We report here the defect formation energy, density of states near the Fermi level and maximum shift of a host atom of 8 hydrogen interstitials. Each value comes from an LDA calculation run in the unnamed code.

```
crystal    crystal structure                            defect  defect formation energy (eV)  DOS within 0.4 eV of the Fermi level (states/eV per atom)  max. shift of a host atom (Å)
Ga5AsP2N2                R3m  H interstitial, cell of 41 atoms                         -0.02                                                       0.09                           0.75
Cu3Au3Sn2               Amm2  H interstitial, cell of 33 atoms                          0.49                                                       0.28                           0.54
SiSn                      Cm  H interstitial, cell of 33 atoms                          0.71                                                       0.13                           0.52
NaFeAs                P4/nmm  H interstitial, cell of 25 atoms                          0.15                                                       0.50                           0.19
MnRhP4                  P2/m  H interstitial, cell of 25 atoms                          0.29                                                       0.25                           0.10
Zr2NbMoN4               Pmm2  H interstitial, cell of 33 atoms                          0.51                                                       0.34                           0.06
TaC                  WC type  H interstitial, cell of 37 atoms                         -0.46                                                       0.66                           0.04
Co                       fcc  H interstitial, cell of 28 atoms                         -0.25                                                       1.19                           0.04
```

- At the upper end of the density of states near the Fermi level column stands the H interstitial in Co with 1.19 states/eV per atom. At the lower end stands the H interstitial in Ga5AsP2N2 with 0.09 states/eV per atom.
- When the crystals are compared pairwise, the one with the higher density of states near the Fermi level mostly has the smaller maximum shift of a host atom.
- An exception is found in the H interstitial in Cu3Au3Sn2 and the H interstitial in SiSn. The density of states near the Fermi level is 0.28 states/eV per atom for the H interstitial in Cu3Au3Sn2 and 0.13 states/eV per atom for the H interstitial in SiSn, so the H interstitial in Cu3Au3Sn2 has the higher density of states near the Fermi level, while its maximum shift of a host atom, 0.54 Å, is larger than that of the H interstitial in SiSn, 0.52 Å.